Films with (11-20) faces: minimum direct gap, mean nearest-neighbour distance and surface energy

For 10 films with (11-20) faces I ran PBE calculations in Quantum ESPRESSO. The table shows the resulting minimum direct gap, mean nearest-neighbour distance and surface energy.

\begin{tabular}{lrrrrr}
\hline
crystal & crystal structure & film & minimum direct gap (eV) & mean nearest-neighbour distance (Å) & surface energy (J/m²) \\
\hline
ZnCd2Te3(11-20) & P3m1 & 9.1 Å & 1.5 & 2.732 & 0.2 \\
ZnS(11-20) & R3m & 7.7 Å & 2.5 & 2.293 & 0.4 \\
ZnGeO3(11-20) & R3c & 10.2 Å & 1.2 & 1.886 & 1.0 \\
GaAlN2(11-20) & P3m1 & 9.5 Å & 2.2 & 1.877 & 1.9 \\
Cd5Te4S(11-20) & R3m & 9.2 Å & 1.3 & 2.731 & 0.2 \\
LaBiS3(11-20) & P3m1 & 9.2 Å & 2.0 & 2.662 & 0.2 \\
Al2Ga3P5(11-20) & R3m & 5.8 Å & 0.6 & 2.359 & 0.9 \\
CdPbTeSe(11-20) & R3m & 6.5 Å & 1.8 & 2.780 & 0.2 \\
GaCuS2(11-20) & P3m1 & 3.8 Å & 1.9 & 2.216 & 0.2 \\
ZnCdTe2(11-20) & P3m1 & 6.8 Å & 1.9 & 2.683 & 0.2 \\
\hline
\end{tabular}

I get the largest mean nearest-neighbour distance for CdPbTeSe(11-20), 2.780 Å, and the smallest mean nearest-neighbour distance for GaAlN2(11-20), 1.877 Å. In general, the surface energy goes down as the mean nearest-neighbour distance goes up. Where the mean nearest-neighbour distance is larger, the surface energy tends to be lower. It doesn't hold for every pair. For Al2Ga3P5(11-20) I get a mean nearest-neighbour distance of 2.359 Å and a surface energy of 0.9 J/m², for GaCuS2(11-20) a mean nearest-neighbour distance of 2.216 Å and a surface energy of 0.2 J/m², so Al2Ga3P5(11-20) has the larger mean nearest-neighbour distance but its surface energy is higher. ZnGeO3(11-20) and GaAlN2(11-20) have nearly the same mean nearest-neighbour distance (1.886 Å and 1.877 Å), but their surface energy differs clearly: 1.0 J/m² against 1.9 J/m².